Films that contain silver: minimum direct gap and surface energy

Calculated values of the minimum direct gap and surface energy follow for 7 films that contain silver. The method is r2SCAN+D4, and the program is the unnamed code.

| crystal | crystal structure | film | minimum direct gap (eV) | surface energy (J/m²) |
|---|---|---|---|---|
| Li4CuAgSb2(11-20) | R3m | 6.9 Å | 0.24 | 0.7 |
| Ga2AgAsSe2(100) | I-4m2 | 4.0 Å | 0.39 | 0.5 |
| Ag2O3(110) | Fdd2 | 16.2 Å | 0.27 | 1.8 |
| InAg2BS4(100) | I-4 | 11.1 Å | 1.70 | 0.8 |
| AgGaS2(110) | I-42d | 6.1 Å | 2.37 | 0.6 |
| Ag2S3(100) | Fdd2 | 9.0 Å | 1.03 | 0.5 |
| KAg2AsO4(100) | I-42m | 8.8 Å | 1.10 | 0.5 |

Between the surface energy and the minimum direct gap there is no clear relation in this data.